### Status of the density of states near the Fermi level and degree of spin polarisation near the Fermi level calculations for crystals of space group P4/mmm

The table below lists the density of states near the Fermi level and degree of spin polarisation near the Fermi level I have calculated so far for 10 crystals of space group P4/mmm, using rSCAN in VASP.

```
crystal    DOS within 0.2 eV of the Fermi level (states/eV per atom)  degree of spin polarisation (%)
TaCrC2                                                          0.21                             21.0
TiAlCo2                                                         0.31                             94.6
LiCoO2                                                          0.39                             25.7
BaZrFe2O6                                                       0.46                             62.7
FeAg                                                            0.60                             55.0
FePt                                                            0.62                             56.4
TiTaCo2                                                         0.81                             77.8
CoNiW2                                                          0.85                             19.0
CoNiRu2                                                         0.91                              7.0
Fe2CoNi                                                         0.99                             72.5
```

In this table, the density of states near the Fermi level and the degree of spin polarisation near the Fermi level show no clear connection.